The following table gives the mean nearest-neighbour distance and density of states near the Fermi level of 8 crystals of space group R-3m. The values are results of r2SCAN calculations carried out in GPAW. The mean atomic mass is fixed by the composition and is not an outcome of the calculations.

| crystal | mean atomic mass (u) | mean nearest-neighbour distance (Å) | DOS within 0.2 eV of the Fermi level (states/eV per atom) |
|---|---|---|---|
| PtRh | 149.0 | 2.744 | 1.6 |
| TaW | 182.4 | 2.834 | 1.0 |
| TiVSi2 | 38.7 | 2.471 | 0.7 |
| TiTaAl3Co3 | 60.8 | 2.638 | 0.5 |
| Sr2N | 63.1 | 2.606 | 0.3 |
| HfWC2 | 96.6 | 2.223 | 0.3 |
| Zr2CN | 52.1 | 2.319 | 0.2 |
| CoPtO2 | 71.5 | 1.925 | 0.1 |

Of the crystals in the table, TaW has the largest mean nearest-neighbour distance, at 2.834 Å, and CoPtO2 the smallest, at 1.925 Å. On the whole, the density of states near the Fermi level is higher where the mean nearest-neighbour distance is larger. The tendency fails for TaW relative to PtRh: the mean nearest-neighbour distance is larger for TaW (2.834 Å, as against 2.744 Å), whereas the density of states near the Fermi level is lower (1.0 states/eV per atom, as against 1.6 states/eV per atom).